## Crystals that contain scandium compared by effective electron mass and minimum direct gap

For this comparison I took 12 crystals that contain scandium and calculated their effective electron mass and minimum direct gap with LDA, using CP2K. All structures were first relaxed with PBEsol, and the calculations start from those. The mean atomic mass is not a result of the calculations. I read it off the formula.

<table>
<tr><th>crystal</th><th>structure</th><th>electron mass (mₑ)</th><th>minimum direct gap (eV)</th><th>mean atomic mass (u)</th></tr>
<tr><td>ScInN2</td><td>R3m</td><td>0.205</td><td>1.40</td><td>46.95</td></tr>
<tr><td>Sc2InN3</td><td>I4/mmm</td><td>0.276</td><td>0.42</td><td>41.13</td></tr>
<tr><td>YScAl2N4</td><td>Pmm2</td><td>0.334</td><td>0.79</td><td>30.48</td></tr>
<tr><td>YScIn2N4</td><td>R-3m</td><td>0.352</td><td>1.93</td><td>52.44</td></tr>
<tr><td>Sc2AlGaN4</td><td>Cm</td><td>0.390</td><td>1.40</td><td>30.33</td></tr>
<tr><td>YSc2Ga3N6</td><td>C2</td><td>0.461</td><td>1.67</td><td>39.34</td></tr>
<tr><td>YSc2Ga3N6</td><td>Cm</td><td>0.512</td><td>1.45</td><td>39.34</td></tr>
<tr><td>KSc2AgO4</td><td>C2/m</td><td>0.544</td><td>2.73</td><td>37.61</td></tr>
<tr><td>La2ScInO6</td><td>P2_1/c</td><td>0.570</td><td>3.59</td><td>53.36</td></tr>
<tr><td>ScInN2</td><td>R-3m</td><td>0.688</td><td>2.59</td><td>46.95</td></tr>
<tr><td>YSc3B2N6</td><td>Cm</td><td>1.252</td><td>2.21</td><td>27.45</td></tr>
<tr><td>ScAl2B2N5</td><td>R3m</td><td>2.039</td><td>2.74</td><td>19.06</td></tr>
</table>

The effective electron mass and the minimum direct gap largely move in step: the larger the one, the larger the other, as a rule. The tendency does not hold for YSc2Ga3N6 (Cm) compared with YScIn2N4. Although the effective electron mass of YSc2Ga3N6 (Cm) is larger (0.512 mₑ against 0.352 mₑ), its minimum direct gap, 1.45 eV, is smaller than the 1.93 eV of YScIn2N4. ScAl2B2N5 has the largest effective electron mass here (2.039 mₑ), while ScInN2 (R3m) sits at the other end with 0.205 mₑ.